## Computed band gap, ionisation energy and electron affinity of films that contain strontium

Below are PBEsol values of band gap, ionisation energy and electron affinity for 6 films that contain strontium, obtained with SIESTA. Geometries come from an earlier relaxation with HSE06.

\begin{tabular}{lrrrrr}
\hline
crystal & crystal structure & film & band gap (eV) & ionisation energy (eV) & electron affinity (eV) \\
\hline
Sr2NF(001) & Fd-3m & 13.2 Å & 1.373 & 1.69 & 0.315 \\
Sr2MgSb2(100) & Cmc2\_1 & 4.7 Å & 0.752 & 3.39 & 2.638 \\
SrZn2P2(11-20) & P-3m1 & 6.1 Å & 0.933 & 3.82 & 2.891 \\
Sr3Al2O6(101) & I4/mmm & 11.0 Å & 2.324 & 4.28 & 1.958 \\
Sr5TeSe4(001) & I4/m & 6.3 Å & 2.644 & 4.47 & 1.831 \\
SrSnO3(001) & Pnma & 5.7 Å & 2.048 & 4.61 & 2.565 \\
\hline
\end{tabular}

Sr5TeSe4(001) has the largest band gap (2.644 eV), Sr2MgSb2(100) the smallest (0.752 eV). Where the ionisation energy is higher, the band gap is usually larger too. The trend does not hold for Sr2MgSb2(100) and Sr2NF(001): with a higher ionisation energy (3.39 eV against 1.69 eV), Sr2MgSb2(100) has a smaller band gap (0.752 eV against 1.373 eV).